This table gives calculated values, not measured ones: the band gaps of 10 crystals of two elements, obtained with optB88-vdW in VASP. All calculations use structures relaxed beforehand with PBE. The formula alone fixes the mean atomic mass, so this column is not a calculated result.

| crystal | structure | band gap (eV) | mean atomic mass (u) |
|---|---|---|---|
| SiO2 | Pna2_1 | 5.483 | 20.03 |
| SiO2 | I4/mmm | 5.079 | 20.03 |
| ZrO2 | fluorite | 3.328 | 41.07 |
| ZrO2 | Pnma | 3.011 | 41.07 |
| Ta2O5 | I4/mmm | 1.689 | 63.13 |
| Ag3Sb | Pmmn | 0.000 | 111.34 |
| MoN | WC type | 0.000 | 54.98 |
| SiSn | CsCl type | 0.000 | 73.40 |
| Ta6In5 | P6_3/mmc | 0.000 | 150.89 |
| Ni7Si4 | P-6m2 | 0.000 | 47.56 |

In general, the band gap falls as the mean atomic mass rises, although not in every case. Counter to this tendency, the band gap of Ta2O5 (1.689 eV) is larger than that of Ni7Si4 (0.000 eV), even though the mean atomic mass of Ta2O5 is higher (63.13 u vs 47.56 u). For the 5 crystals that contain oxygen, the mean band gap comes to 3.718 eV. The remaining crystals average 0.000 eV.